# Calculated maximum zone-centre phonon frequency without LO shift and volume per atom of crystals of space group R-3m

We calculated the maximum zone-centre phonon frequency without LO shift and volume per atom of 10 crystals of space group R-3m with SevenNet-l3i5+D3(BJ), using SevenNet 0.13.0. The values are collected below. Mean atomic masses come directly from the formulas, not from the calculations.

| crystal | max. phonon at Γ, no LO shift (cm⁻¹) | mean atomic mass (u) | volume per atom (Å³) |
|---|---|---|---|
| Li3AgH4 | 1187.82 | 17 | 8.555 |
| NaVO2 | 526.51 | 26 | 10.664 |
| SrZn3O4 | 509.10 | 43 | 11.381 |
| KNaI2O8 | 842.03 | 37 | 16.884 |
| Li3AgCl4 | 404.27 | 34 | 17.279 |
| KN3 | 2183.21 | 20 | 20.749 |
| As | 235.07 | 75 | 21.289 |
| Sb2Te2Se | 185.93 | 116 | 29.602 |
| K2BrCl | 146.76 | 48 | 32.950 |
| MgI2 | 232.27 | 93 | 33.864 |

At the two ends of the maximum zone-centre phonon frequency without LO shift range are KN3, with 2183.21 cm⁻¹, and K2BrCl, with 146.76 cm⁻¹. The maximum zone-centre phonon frequency without LO shift mostly runs against the mean atomic mass. A crystal whose mean atomic mass is higher usually has a lower maximum zone-centre phonon frequency without LO shift. Compare MgI2 and K2BrCl: the mean atomic mass of MgI2 is higher (93 u against 48 u), while its maximum zone-centre phonon frequency without LO shift of 232.27 cm⁻¹ is higher than the 146.76 cm⁻¹ of K2BrCl. The mean maximum zone-centre phonon frequency without LO shift is 1057.33 cm⁻¹ for the 3 crystals that contain potassium and 468.71 cm⁻¹ for all others.